### The elastic constant C13, longitudinal speed of sound and density of crystals of space group I-4m2

Using SevenNet, the elastic constant C13, longitudinal speed of sound and density of 12 crystals of space group I-4m2 were calculated with SevenNet-0. The results are set out in the table below.

```
crystal      C13 (GPa)  longitudinal speed of sound (km/s)  density (g/cm³)
Al5AsP4          69.13                                7.02             2.60
ZrHfGe2O8       126.94                                6.92             6.24
La3Si2N3O4      126.59                                6.74             6.66
LaTaSi2O8       124.93                                6.74             5.79
La2Ti3MnO10     101.95                                6.37             5.10
VSbO4            97.73                                6.30             5.04
TiTaO4          101.36                                5.48             6.42
Zn4CdS5          55.97                                4.99             4.16
SrMnNiAs2        42.63                                3.69             6.08
Zn3Te2Se         39.40                                3.59             5.33
SrMnAgAs2        45.30                                3.56             5.82
Ge5SnPb4         36.75                                2.87             6.58
```

As a rule, though not always, the crystals whose longitudinal speed of sound is higher are also those whose elastic constant C13 is higher. The tendency has exceptions. One is Al5AsP4, which has a higher longitudinal speed of sound than La2Ti3MnO10 (7.02 km/s against 6.37 km/s) but an elastic constant C13 of 69.13 GPa, lower than the 101.95 GPa of La2Ti3MnO10. Of all the crystals listed, Al5AsP4 has the highest longitudinal speed of sound (7.02 km/s) and Ge5SnPb4 the lowest (2.87 km/s). These calculations cannot tell us whether every crystal listed can be made in practice, and several exist only on paper.